In the following table, 10 crystals that contain germanium are compared by their elastic constant C11, shear modulus and volume per atom, as calculated with PW91 in VASP. No calculation is involved in the mean atomic mass, which is obtained from the formula of each crystal.

```
crystal,structure,C11 (GPa),mean atomic mass (u),shear modulus (GPa),volume per atom (Å³)
Ni3Ge,Cu3Au type,270.09,62,83,11.488
TiNiGe,half-Heusler,236.53,60,81,15.195
HfPtGe,half-Heusler,206.31,149,60,19.705
ZrPtGe,half-Heusler,201.46,120,59,20.007
SiGe,zinc blende,129.29,50,55,22.120
Si7Ge8Sn,P-4m2,145.97,56,51,22.996
GeS,rock salt,171.06,52,48,20.134
GeSe,rock salt,160.08,76,44,22.774
GeSn,zinc blende,73.61,96,29,30.152
GeSe,R3m,98.11,76,25,23.665
```

At 270.09 GPa, Ni3Ge has the highest elastic constant C11 in the table, and GeSn, at 73.61 GPa, has the lowest. Across the table, the volume per atom is usually smaller where the elastic constant C11 is higher. The tendency does not hold for Si7Ge8Sn and SiGe: Si7Ge8Sn has the higher elastic constant C11 of the two, 145.97 GPa against 129.29 GPa, but its volume per atom, 22.996 Å³, is larger than that of SiGe, 22.120 Å³.